We calculated volume per atom, electronic permittivity and lattice parameter c for 9 crystals of space group Pmm2. The runs used LDA in VASP 6.6.1. Results are in the table.

| crystal | volume per atom (Å³) | electronic relative permittivity | c (Å) |
|---|---|---|---|
| AlGaAsP | 21.072 | 10.35 | 5.5204 |
| Al4AsP3 | 20.710 | 8.61 | 5.4896 |
| Sc2AlInN4 | 10.665 | 8.45 | 6.1742 |
| Zr2SnPbO6 | 13.967 | 6.42 | 4.2249 |
| BaZr2PbO6 | 14.290 | 5.47 | 4.1725 |
| SrZr2PbO6 | 13.984 | 5.27 | 4.1843 |
| BaSrZrTiO6 | 13.109 | 5.24 | 4.1006 |
| CaZr2PbO6 | 13.856 | 5.19 | 4.2553 |
| BaSrHfTiO6 | 12.902 | 5.18 | 4.0615 |

The electronic permittivity of AlGaAsP is the highest in the set (10.35). The electronic permittivity of BaSrHfTiO6 is the lowest (5.18). Crystals with a higher electronic permittivity mostly have a larger lattice parameter c as well. Compare BaZr2PbO6 and CaZr2PbO6. Electronic permittivity: 5.47 and 5.19. Lattice parameter c: 4.1725 Å and 4.2553 Å. So BaZr2PbO6 has the higher electronic permittivity but the smaller lattice parameter c. The electronic permittivity increases step by step down the group: CaZr2PbO6 5.19, SrZr2PbO6 5.27, BaZr2PbO6 5.47. For crystals that contain oxygen (6 of them), the average electronic permittivity is 5.46. For the others it is 9.14.